This table holds calculated volume per atom, minimum direct gap and density for 9 crystals of four elements. The calculations were done in Quantum ESPRESSO at the PBE+D2 level.

| crystal | volume per atom (Å³) | minimum direct gap (eV) | density (g/cm³) |
|---|---|---|---|
| KSr2AsI2 (P-6m2) | 38.17 | 0.993 | 3.9 |
| KSr2AsBr2 (P-6m2) | 34.44 | 0.629 | 3.6 |
| KSr2AsCl2 (P-6m2) | 31.87 | 0.597 | 3.1 |
| Al4TeSe2S (P3m1) | 25.17 | 1.332 | 3.5 |
| GaIn2AsP2 (Imm2) | 23.92 | 0.685 | 5.0 |
| ZrCdSeC (P3m1) | 22.10 | 1.071 | 5.5 |
| Mg2ZnCdS4 (P4mm) | 17.75 | 1.391 | 4.1 |
| Sr2VInO6 (Fm-3m) | 12.72 | 1.739 | 5.7 |
| Mg2ZnCdO4 (P4mm) | 10.80 | 1.931 | 5.6 |

The volume per atom ranges from 10.80 Å³ for Mg2ZnCdO4 to 38.17 Å³ for KSr2AsI2. There is a tendency for the minimum direct gap to be smaller when the volume per atom is larger. Compare KSr2AsI2 with KSr2AsCl2. The volume per atom of KSr2AsI2 is larger (38.17 Å³ against 31.87 Å³), while its minimum direct gap is larger (0.993 eV against 0.597 eV), contrary to the tendency. If we separate the 3 crystals that contain potassium from the rest, their mean volume per atom is 34.83 Å³, against 18.74 Å³ for the rest.